Elastic constant C33 and density in crystals of two elements

The table lists the elastic constant C33 and density of 7 crystals of two elements, calculated with r2SCAN in VASP.

\begin{tabular}{lrrr}
\hline
crystal & structure & C33 (GPa) & density (g/cm³) \\
\hline
WN & wurtzite & 684.53 & 14.08 \\
MnSi2 & P4/mmm & 391.45 & 4.73 \\
NbS & I4\_1md & 279.47 & 6.66 \\
MgO & P4\_2/mnm & 223.92 & 2.72 \\
Si13Ge & R3 & 204.76 & 2.56 \\
SiSn & wurtzite & 145.48 & 4.48 \\
Si3Sn & P-4m2 & 133.23 & 3.59 \\
\hline
\end{tabular}

WN has the highest density in the table, 14.08 g/cm³. The lowest value, 2.56 g/cm³, belongs to Si13Ge. The table shows a tendency for the elastic constant C33 to rise with the density.

SiSn departs from this tendency: its density is higher than that of MgO (4.48 g/cm³ against 2.72 g/cm³), yet its elastic constant C33 is lower (145.48 GPa against 223.92 GPa). The tendency is also not followed by Si3Sn relative to Si13Ge: with a higher density (3.59 g/cm³ as opposed to 2.56 g/cm³), Si3Sn has a lower elastic constant C33 (133.23 GPa as opposed to 204.76 GPa). The 4 crystals in the table that contain silicon differ in mean density from the others: 3.84 g/cm³ compared with 7.82 g/cm³.